## Crystals of space group R-3c and their computed band gaps

We computed band gaps with revTPSS in VASP for 11 crystals of space group R-3c, and the table gives the results. The geometries come from an earlier relaxation with r2SCAN. The mean atomic mass simply comes from the formula and is not an output of the calculations.

| crystal | mean atomic mass (u) | band gap (eV) |
|---|---|---|
| Al2O3 | 20.39 | 6.3 |
| Ti2O3 | 28.75 | 0.0 |
| Ti3N2 | 34.32 | 0.0 |
| CdCO3 | 34.48 | 2.9 |
| InF3 | 42.95 | 4.5 |
| InCl3 | 55.29 | 2.4 |
| In2O3 | 55.53 | 1.2 |
| LiNbSe3 | 67.35 | 0.0 |
| Ga2Se3 | 75.27 | 0.0 |
| Y2Se3 | 82.95 | 2.1 |
| InBr3 | 88.63 | 1.3 |

In the series InF3 4.5 eV, InCl3 2.4 eV, InBr3 1.3 eV, only one element changes, moving down its group, and the band gap falls at every step. The mean atomic mass and the band gap appear to vary independently across this table. For Ti3N2 the mean atomic mass is 34.32 u, for CdCO3 it is 34.48 u, which is nearly the same. The band gap, however, is 0.0 eV for Ti3N2 and 2.9 eV for CdCO3.